### Calculated defect formation energy and maximum shift of a host atom of point defects in crystals that contain silver

Calculations with PBEsol, performed in the unnamed plane-wave code, provide the defect formation energy and maximum shift of a host atom of 12 point defects in crystals that contain silver, which are shown in the table.

<table>
<tr><th>crystal</th><th>crystal structure</th><th>defect</th><th>defect formation energy (eV)</th><th>max. shift of a host atom (Å)</th></tr>
<tr><td>Zr3Ag</td><td>Cu3Au type</td><td>O interstitial, cell of 33 atoms</td><td>−5.4</td><td>0.086</td></tr>
<tr><td>In4CuAg</td><td>I422</td><td>Ag-on-Cu antisite, cell of 24 atoms</td><td>−0.2</td><td>0.070</td></tr>
<tr><td>AlCoAg</td><td>I4mm</td><td>Co vacancy, cell of 26 atoms</td><td>0.4</td><td>0.128</td></tr>
<tr><td>Ag3Au</td><td>I4/mmm</td><td>Ag vacancy (site 2 of 2), cell of 31 atoms</td><td>0.9</td><td>0.050</td></tr>
<tr><td>In3Cu8Ag</td><td>R3m</td><td>Cu vacancy (site 2 of 4), cell of 35 atoms</td><td>1.0</td><td>0.057</td></tr>
<tr><td>ZnAgPt2</td><td>Pmmm</td><td>Pt-on-Zn antisite, +1% biaxial strain in the (100) plane, cell of 32 atoms</td><td>1.1</td><td>0.035</td></tr>
<tr><td>Cs2InAgBr3Cl3</td><td>Fmm2</td><td>In interstitial, cell of 31 atoms</td><td>1.2</td><td>1.106</td></tr>
<tr><td>ZnGaAgSe3</td><td>Cm</td><td>Se-on-Ag antisite, cell of 36 atoms</td><td>1.6</td><td>0.456</td></tr>
<tr><td>AgIrSi2</td><td>Pmn2_1</td><td>Ir vacancy, cell of 31 atoms</td><td>1.8</td><td>0.320</td></tr>
<tr><td>ScAgSn</td><td>P-62m</td><td>Sn vacancy (next to 6 Ag and 3 Sc), cell of 26 atoms</td><td>1.9</td><td>0.523</td></tr>
<tr><td>MgAg2GeTe4</td><td>I-42m</td><td>Ge-on-Mg antisite, cell of 32 atoms</td><td>2.0</td><td>0.022</td></tr>
<tr><td>SrAg2</td><td>Imma</td><td>Sr vacancy, cell of 23 atoms</td><td>2.5</td><td>0.121</td></tr>
</table>

The values of maximum shift of a host atom span the interval between the Ge-on-Mg antisite in MgAg2GeTe4, at 0.022 Å, and the In interstitial in Cs2InAgBr3Cl3, at 1.106 Å. Sorting the crystals by defect formation energy reveals no consistent pattern in their maximum shift of a host atom.

Defect energies here refer to neutral defects and to atoms exchanged with the pure elements.